# Defect formation energy, maximum shift of a host atom and outward shift of the neighbours of point defects in crystals that contain selenium

Here are 6 point defects in crystals that contain selenium, each with its defect formation energy, maximum shift of a host atom and outward shift of the neighbours as calculated with r2SCAN in the unnamed code.

```json
[
  {"crystal": "Lu4Se3S", "crystal structure": "Pm-3m", "defect": "S-on-Se antisite, cell of 32 atoms", "defect formation energy (eV)": -0.8, "max. shift of a host atom (Å)": 0.17, "mean outward shift of neighbours (Å)": -0.153},
  {"crystal": "ZnBeTeSe", "crystal structure": "Pmm2", "defect": "Te vacancy, cell of 31 atoms", "defect formation energy (eV)": 2.9, "max. shift of a host atom (Å)": 0.77, "mean outward shift of neighbours (Å)": -0.119},
  {"crystal": "Ge3SnTe3Se", "crystal structure": "Pm", "defect": "Se-on-Te antisite (site 1 of 3), cell of 32 atoms", "defect formation energy (eV)": -0.2, "max. shift of a host atom (Å)": 0.15, "mean outward shift of neighbours (Å)": -0.107},
  {"crystal": "CdSn3Se4", "crystal structure": "R-3m", "defect": "Cd-on-Sn antisite (site 2 of 2), cell of 32 atoms", "defect formation energy (eV)": -0.4, "max. shift of a host atom (Å)": 0.09, "mean outward shift of neighbours (Å)": -0.091},
  {"crystal": "Pb2TeSe", "crystal structure": "C2/m", "defect": "Se vacancy (site 2 of 2), cell of 35 atoms", "defect formation energy (eV)": 2.7, "max. shift of a host atom (Å)": 0.07, "mean outward shift of neighbours (Å)": -0.035},
  {"crystal": "SnPb4TeSe4", "crystal structure": "Cm", "defect": "Sn-on-Se antisite (site 2 of 4), cell of 30 atoms", "defect formation energy (eV)": 3.0, "max. shift of a host atom (Å)": 0.09, "mean outward shift of neighbours (Å)": 0.000}
]
```

Crystals with a larger maximum shift of a host atom tend to have a smaller outward shift of the neighbours. The Te vacancy in ZnBeTeSe and the S-on-Se antisite in Lu4Se3S run the other way. The maximum shift of a host atom of the Te vacancy in ZnBeTeSe, at 0.77 Å, is larger than the 0.17 Å of the S-on-Se antisite in Lu4Se3S, yet the outward shift of the neighbours of the Te vacancy in ZnBeTeSe is larger, at -0.119 Å against -0.153 Å.